## Table of mean nearest-neighbour distance, band gap and density for crystals of space group Pmmn that contain sulfur

For 8 crystals of space group Pmmn that contain sulfur I calculated the mean nearest-neighbour distance, band gap and density with r2SCAN, using VASP 6.6.1, and collected the results below. Mean atomic mass is listed for reference. It follows from the formula.

```
crystal  mean nearest-neighbour distance (Å)  band gap (eV)  mean atomic mass (u)  density (g/cm³)
Cd2SeS                                2.7449          0.231                  84.0            6.430
ZrTiS4                                2.4180          0.833                  44.6            3.161
Mg2SeS                                2.6206          2.604                  39.9            3.499
Zn2SeS                                2.5416          0.000                  60.4            5.736
MgPbS2                                2.6635          1.455                  73.9            5.510
Hg2SeS                                2.7608          0.000                 128.1            9.454
ZrHfS4                                2.5264          1.181                  66.3            5.357
HgTe4S                                2.7480          0.000                 123.8            6.227
```

Going down the group in Zn2SeS 0.000 eV, Cd2SeS 0.231 eV, Hg2SeS 0.000 eV, the band gap doesn't move in one direction all the way. Crystals with a larger band gap mostly have a lower density, though not in every case.

Cd2SeS and Zn2SeS go against this. Cd2SeS has the larger band gap of the two (0.231 eV against 0.000 eV), yet its density is higher: 6.430 g/cm³ against 5.736 g/cm³. MgPbS2 and ZrTiS4 are another exception: MgPbS2 has the larger band gap (1.455 eV against 0.833 eV), yet its density is higher (5.510 g/cm³ against 3.161 g/cm³).